**Films with (001) faces: density of states near the Fermi level and work function**

In this exercise we look at 10 films with (001) faces. Their density of states near the Fermi level and work function were calculated with rev-vdW-DF2, using CP2K, and are listed in the table. Before these calculations, the structures had been relaxed with another method, r2SCAN.

| crystal | crystal structure | film | DOS within 0.2 eV of the Fermi level (states/eV per atom) | work function (eV) |
|---|---|---|---|---|
| TiSi(001) | Pnma | 5.0 Å | 1.24 | 4.53 |
| TiCu(001) | P4/nmm | 17.5 Å | 0.95 | 3.84 |
| ZrAg(001) | P4/nmm | 19.6 Å | 0.91 | 4.06 |
| Ta3Si5Ge(001) | C2 | 6.6 Å | 0.69 | 4.60 |
| HfSi(001) | Pnma | 10.4 Å | 0.62 | 4.28 |
| Pd4S(001) | P-42_1c | 11.1 Å | 0.61 | 4.70 |
| TaW3Si8(001) | C2/m | 11.9 Å | 0.44 | 4.49 |
| HfTi4N4(001) | I4/m | 6.3 Å | 0.41 | 2.96 |
| MgAl2Cu(001) | Cmcm | 14.1 Å | 0.37 | 4.41 |
| ScBN2(001) | C2/m | 14.6 Å | 0.12 | 4.56 |

For these crystals, the work function does not follow the density of states near the Fermi level in any clear way. At the top of the range of work function is Pd4S(001) with 4.70 eV. At the bottom is HfTi4N4(001) with 2.96 eV. The 3 crystals that contain titanium have a mean work function of 3.78 eV. For the others, the mean is 4.44 eV.